For 20 crystals of space group P4/mmm, the table gives volume per atom and density as calculated with PBEsol in the unnamed plane-wave code. Unlike the other columns, the mean atomic mass comes from the formula alone.

```
crystal	mean atomic mass (u)	volume per atom (Å³)	density (g/cm³)
KSrTi2O6	32	11.9	4.5
TiNbAl5Mo	46	15.6	4.9
Sr2MgTeO6	42	12.7	5.5
K2TaNbO6	45	12.7	5.9
TiCrN2	32	8.9	6.0
CaTi2PbO6	44	11.7	6.2
ZrHfSe4	98	22.8	7.1
ZrPbSeO2	82	18.6	7.3
Ba4ScTa2SbO12	63	14.3	7.4
CdHgTeS	118	23.8	8.3
Gd4BiSbC4	101	19.8	8.4
TaWSi4	80	13.8	9.5
Al5PtW2	87	15.0	9.7
LiCdPd6	95	14.7	10.7
PdIrSi2	89	13.5	10.9
CoRu2Sn	95	14.2	11.1
Ti2Ru3W	97	14.2	11.3
LiCdPd5Pt	106	14.7	11.9
Fe3Pt	91	12.4	12.2
TiZnAu6	162	16.6	16.2
```

CdHgTeS has the largest volume per atom, 23.8 Å³, and TiCrN2 the smallest, 8.9 Å³. Crystals with a larger volume per atom mostly have a higher mean atomic mass as well. TiNbAl5Mo and Fe3Pt run against this: TiNbAl5Mo has the larger volume per atom (15.6 Å³ against 12.4 Å³), yet its mean atomic mass is lower (46 u against 91 u).